## Comparing minimum optical phonon frequency, longitudinal speed of sound, transverse speed of sound and shear modulus across crystals that contain silicon

We use MACE 0.3.16 with MACE-MPA-0 to calculate the minimum optical phonon frequency, longitudinal speed of sound, transverse speed of sound and shear modulus of 14 crystals that contain silicon. The table shows the results.

| crystal | min. optical phonon at Γ (cm⁻¹) | longitudinal speed of sound (km/s) | transverse speed of sound (km/s) | shear modulus (GPa) |
|---|---|---|---|---|
| Si3Se2O4 (C2) | 23.0 | 5.92 | 3.093 | 29.8 |
| CoPtSi2 (P2_1) | 80.1 | 5.11 | 2.075 | 43.8 |
| CoPtSi (Pm) | 55.0 | 4.86 | 2.258 | 61.3 |
| LuYSi2O7 (C2/m) | 62.4 | 6.74 | 3.568 | 63.5 |
| TiTaSi2 (Immm) | 49.7 | 5.67 | 2.888 | 65.3 |
| ZrTiNi4Si4 (Cmmm) | 108.1 | 6.85 | 3.732 | 83.8 |
| Co3PdSi4 (R3) | 122.7 | 6.95 | 3.558 | 90.1 |
| TaWSiC (C2/m) | 49.7 | 5.42 | 2.670 | 92.7 |
| HfTaSi (Pnma) | 81.7 | 5.08 | 2.863 | 100.7 |
| Al4SiO8 (C2/m) | 174.9 | 9.79 | 5.584 | 107.3 |
| NbCo2MoSi2 (Pmn2_1) | 127.5 | 7.17 | 3.864 | 116.1 |
| Zr2SiN4 (spinel) | −47.3 | 8.54 | 4.695 | 117.2 |
| Nb2Mo2Si5Ge3 (Amm2) | 99.8 | 7.20 | 4.345 | 131.2 |
| Si3SnO8 (Immm) | 27.0 | 9.49 | 5.496 | 150.3 |

The highest shear modulus we find is that of Si3SnO8, 150.3 GPa, and the lowest shear modulus is that of Si3Se2O4, 29.8 GPa. The shear modulus and the transverse speed of sound mostly rise together: a higher shear modulus usually comes with a higher transverse speed of sound. Compared with LuYSi2O7, TaWSiC goes against the trend. It has a higher shear modulus, 92.7 GPa instead of 63.5 GPa, and still its transverse speed of sound of 2.670 km/s is lower than the 3.568 km/s of LuYSi2O7. The same happens with HfTaSi and ZrTiNi4Si4. HfTaSi has the higher shear modulus, at 100.7 GPa compared with 83.8 GPa for ZrTiNi4Si4, but its transverse speed of sound is lower, at 2.863 km/s against 3.732 km/s.

When the table gives a negative phonon frequency, we read it as an imaginary frequency. It indicates that the crystal is not stable in the structure we use here.